Crystals of space group P4/mmm: density of states near the Fermi level, density and mean nearest-neighbour distance

The table below lists the density of states near the Fermi level, density and mean nearest-neighbour distance of 18 crystals of space group P4/mmm, calculated with r2SCAN in VASP 6.6.1. You can get the mean atomic mass from the formula alone, without any calculation of the crystal.

| crystal | DOS within 0.2 eV of the Fermi level (states/eV per atom) | density (g/cm³) | mean nearest-neighbour distance (Å) | mean atomic mass (u) |
|---|---|---|---|---|
| Ta5Mo3 | 0.9 | 14.528 | 2.7693 | 149.07 |
| TiTaCo6 | 0.8 | 10.599 | 2.5127 | 72.80 |
| CoNi | 0.7 | 9.195 | 2.4289 | 58.81 |
| TiVAl2 | 0.7 | 4.220 | 2.7257 | 38.19 |
| BiSb | 0.6 | 8.544 | 3.1737 | 165.37 |
| TaPt | 0.5 | 19.309 | 2.8060 | 188.01 |
| TaVN2 | 0.5 | 10.688 | 2.1408 | 64.98 |
| ZnCdTe2 | 0.4 | 6.889 | 2.9638 | 108.25 |
| Ga2PN | 0.4 | 5.742 | 2.3659 | 46.11 |
| Ba2TaOsO6 | 0.4 | 9.133 | 2.1630 | 74.18 |
| TiNiSi4 | 0.3 | 4.163 | 2.3859 | 36.48 |
| HfVN2 | 0.3 | 10.392 | 2.1746 | 64.36 |
| Ga2TeS | 0.3 | 5.710 | 2.7891 | 74.78 |
| CdPtS2 | 0.3 | 8.614 | 2.6058 | 92.90 |
| VPbNO2 | 0.3 | 8.725 | 2.0892 | 60.83 |
| NiIrSi4 | 0.2 | 7.119 | 2.3680 | 60.54 |
| LiCuH2 | 0.1 | 3.831 | 1.8101 | 18.13 |
| YPbPS | 0.0 | 6.079 | 2.9005 | 89.78 |

Where the mean nearest-neighbour distance is larger, the mean atomic mass is usually higher too. Not every pair follows this. For TiVAl2 and Ba2TaOsO6 the mean nearest-neighbour distance is 2.7257 Å and 2.1630 Å, and the mean atomic mass is 38.19 u and 74.18 u, so TiVAl2 has the larger mean nearest-neighbour distance but the lower mean atomic mass. TiNiSi4 is another exception: its mean nearest-neighbour distance is larger than that of TaVN2 (2.3859 Å against 2.1408 Å), yet its mean atomic mass is lower (36.48 u against 64.98 u). For Ta5Mo3 the mean nearest-neighbour distance is 2.7693 Å and the mean atomic mass 149.07 u. For Ga2TeS these are 2.7891 Å and 74.78 u: nearly the same mean nearest-neighbour distance, clearly different mean atomic mass.